### Calculated formation energy, elastic constant C11 and elastic constant C12 for crystals that contain oxygen

This table lists the formation energy, elastic constant C11 and elastic constant C12 of 8 crystals that contain oxygen. The values were calculated with SevenNet-0 in SevenNet.

| crystal | formation energy (eV/atom) | C11 (GPa) | C12 (GPa) |
|---|---|---|---|
| BSbO4 (P3_121) | -1.65 | 59 | 21 |
| Cu3AgO2 (R-3m) | -0.38 | 94 | 54 |
| Cs2Ga2SO3 (R-3m) | -1.56 | 120 | 52 |
| LiZn5O3F5 (R3m) | -1.96 | 146 | 79 |
| Sc2TeO2 (I4/mmm) | -2.79 | 159 | 82 |
| BaHfSO2 (P4/mmm) | -2.76 | 268 | 128 |
| ScAl2SbO6 (R3) | -2.63 | 287 | 127 |
| Ti2GaCuO6 (R3) | -2.29 | 290 | 168 |

The table spans values of the formation energy from -2.79 eV/atom to -0.38 eV/atom. The top value is found for Cu3AgO2. The bottom value is found for Sc2TeO2. When the formation energy is higher, the elastic constant C11 is usually lower. One exception can be seen when Ti2GaCuO6 is compared with Sc2TeO2. Ti2GaCuO6 has the higher formation energy, -2.29 eV/atom against -2.79 eV/atom. But its elastic constant C11 is higher, 290 GPa against 159 GPa. In formation energy, Sc2TeO2 and BaHfSO2 are very close, at -2.79 eV/atom and -2.76 eV/atom. In elastic constant C11, they are far apart, at 159 GPa and 268 GPa.